The table below gives the density of states near the Fermi level, formation energy, density and volume per atom of 8 crystals of four elements, calculated with PBEsol in VASP.

| crystal | structure | DOS within 0.2 eV of the Fermi level (states/eV per atom) | formation energy (eV/atom) | density (g/cm³) | volume per atom (Å³) |
|---|---|---|---|---|---|
| MgInAgSn | F-43m | 0.37 | 0.01 | 6.8 | 22.200 |
| Zr2Si3Ge3C2 | R3m | 0.56 | 0.20 | 4.8 | 17.540 |
| CoPdSi2Ge2 | R-3m | 0.27 | -0.34 | 6.8 | 15.031 |
| Ni2PdRuGe4 | Pm | 0.32 | -0.37 | 9.0 | 14.197 |
| CoPd5Si2Ge | Pm | 0.46 | -0.63 | 9.7 | 13.658 |
| MnFe2CuGe2 | P3m1 | 0.76 | -0.06 | 8.7 | 12.004 |
| ZrHfTi2N4 | I-4m2 | 0.38 | -1.92 | 8.3 | 10.544 |
| Ta3VWC5 | Imm2 | 0.45 | -0.45 | 13.3 | 10.446 |

The formation energy runs from -1.92 eV/atom for ZrHfTi2N4 up to 0.20 eV/atom for Zr2Si3Ge3C2. A larger volume per atom usually goes with a higher formation energy in this table. This is a tendency, and it has exceptions. Ni2PdRuGe4 and MnFe2CuGe2 run against this: Ni2PdRuGe4 has the larger volume per atom (14.197 Å³ against 12.004 Å³), yet its formation energy is lower (-0.37 eV/atom against -0.06 eV/atom). The volume per atom hardly differs between ZrHfTi2N4 (10.544 Å³) and Ta3VWC5 (10.446 Å³). The formation energy, on the other hand, does: -1.92 eV/atom against -0.45 eV/atom.